**Data set on crystals of three elements: volume per atom and density**

The table below lists the volume per atom and density of 9 crystals of three elements, as calculated with PBEsol in GPAW. Mean atomic masses were derived from the formulas and are not outputs of the calculations.

| crystal | volume per atom (Å³) | mean atomic mass (u) | density (g/cm³) |
|---|---|---|---|
| Sc2AlN3 (C2/c) | 10.3 | 26.5 | 4.27 |
| LiTe2O6 (Fd-3m) | 15.3 | 39.8 | 4.32 |
| HfWO5 (Pmc2_1) | 16.8 | 63.2 | 6.23 |
| LiGaSb (P6_3/mmc) | 20.3 | 66.1 | 5.41 |
| Al5CuW2 (P4/mmm) | 14.5 | 70.8 | 8.12 |
| Al2NiPt (P2_1) | 13.4 | 76.9 | 9.56 |
| Ge3SnSe4 (R3m) | 23.3 | 81.6 | 5.81 |
| MnAl2Te4 (Fmm2) | 30.1 | 88.5 | 4.87 |
| In12FeOs3 (Amm2) | 21.7 | 125.3 | 9.58 |

When the crystals are compared in pairs, the one with the higher mean atomic mass usually also has the larger volume per atom. Compare Al2NiPt and HfWO5: the mean atomic mass is higher for Al2NiPt (76.9 u against 63.2 u), whereas the volume per atom of Al2NiPt is smaller (13.4 Å³ against 16.8 Å³). This does not follow the tendency. Of the crystals listed, MnAl2Te4 has the largest volume per atom, 30.1 Å³, and Sc2AlN3 has the smallest volume per atom, 10.3 Å³.